# Table of density of states near the Fermi level and work function for films with (10-10) faces

The density of states near the Fermi level and work function listed here for 12 films with (10-10) faces are calculated values (LDA, SIESTA). The calculations use structures relaxed previously with PBEsol.

```json
[
  {"crystal": "Al3Pt2(10-10)", "crystal structure": "P-3m1", "film": "10.9 Å", "DOS within 0.2 eV of the Fermi level (states/eV per atom)": 0.3, "work function (eV)": 4.65},
  {"crystal": "HfGaCo(10-10)", "crystal structure": "P-62m", "film": "11.9 Å", "DOS within 0.2 eV of the Fermi level (states/eV per atom)": 0.7, "work function (eV)": 4.00},
  {"crystal": "NbFe2(10-10)", "crystal structure": "P6_3/mmc", "film": "4.1 Å", "DOS within 0.2 eV of the Fermi level (states/eV per atom)": 1.5, "work function (eV)": 4.10},
  {"crystal": "NiAg(10-10)", "crystal structure": "R-3m", "film": "4.7 Å", "DOS within 0.2 eV of the Fermi level (states/eV per atom)": 1.4, "work function (eV)": 4.99},
  {"crystal": "Ta2NbC3(10-10)", "crystal structure": "P-3m1", "film": "5.4 Å", "DOS within 0.2 eV of the Fermi level (states/eV per atom)": 0.4, "work function (eV)": 4.32},
  {"crystal": "TaVC2(10-10)", "crystal structure": "R-3m", "film": "3.5 Å", "DOS within 0.2 eV of the Fermi level (states/eV per atom)": 0.6, "work function (eV)": 4.05},
  {"crystal": "Pt2Si(10-10)", "crystal structure": "P-62m", "film": "11.2 Å", "DOS within 0.2 eV of the Fermi level (states/eV per atom)": 0.3, "work function (eV)": 5.22},
  {"crystal": "ZrN(10-10)", "crystal structure": "–", "film": "11 Å, N at the surface", "DOS within 0.2 eV of the Fermi level (states/eV per atom)": 0.4, "work function (eV)": 3.82},
  {"crystal": "Ta5NbN6(10-10)", "crystal structure": "P-62m", "film": "9.0 Å", "DOS within 0.2 eV of the Fermi level (states/eV per atom)": 0.5, "work function (eV)": 4.75},
  {"crystal": "CrTe(10-10)", "crystal structure": "NiAs type", "film": "14.0 Å", "DOS within 0.2 eV of the Fermi level (states/eV per atom)": 0.7, "work function (eV)": 4.68},
  {"crystal": "MgPdO2(10-10)", "crystal structure": "R-3m", "film": "4.4 Å", "DOS within 0.2 eV of the Fermi level (states/eV per atom)": 0.7, "work function (eV)": 5.09},
  {"crystal": "FeNi(10-10)", "crystal structure": "R-3m", "film": "5.0 Å", "DOS within 0.2 eV of the Fermi level (states/eV per atom)": 1.1, "work function (eV)": 4.63}
]
```

Pt2Si(10-10) has the largest work function in the table (5.22 eV), and ZrN(10-10) has the smallest work function (3.82 eV). A plot of work function against density of states near the Fermi level for these crystals would show scatter rather than a trend.